Using VASP at the PBEsol level, we obtain the volume per atom and formation energy for 10 crystals of space group P2/m that contain arsenic. The table below summarizes them. The column of mean atomic masses follows from the formulas and owes nothing to the calculations.

| crystal | volume per atom (Å³) | mean atomic mass (u) | formation energy (eV/atom) |
|---|---|---|---|
| Lu4Sb2AsP | 23.9 | 131.16 | -1.245 |
| TaNbAs4 | 17.7 | 95.59 | -0.556 |
| Y4Sb2AsP | 25.6 | 88.13 | -1.390 |
| Ti4Sb2AsP | 18.3 | 67.61 | -0.777 |
| Cr3CoAs4 | 14.8 | 64.33 | -0.159 |
| NaScZn4As4 | 19.2 | 62.92 | -0.455 |
| RbLaMg4As4 | 25.2 | 62.13 | -0.803 |
| RbYMg4As4 | 24.2 | 57.13 | -0.761 |
| Mg3SbAs | 23.5 | 53.92 | -0.470 |
| RbMg4ScAs4 | 23.3 | 52.73 | -0.667 |

Cr3CoAs4 shows the highest formation energy in the table (-0.159 eV/atom), while Y4Sb2AsP shows the lowest (-1.390 eV/atom). The table shows a general tendency for the formation energy to drop as the volume per atom grows. Mg3SbAs and Ti4Sb2AsP depart from the trend. With a volume per atom of 23.5 Å³, Mg3SbAs exceeds Ti4Sb2AsP (18.3 Å³), yet the formation energy of Mg3SbAs, -0.470 eV/atom, is higher than that of Ti4Sb2AsP, -0.777 eV/atom. NaScZn4As4 and TaNbAs4 form a further exception. NaScZn4As4 has the larger volume per atom (19.2 Å³ against 17.7 Å³), but its formation energy of -0.455 eV/atom is higher than the -0.556 eV/atom of TaNbAs4.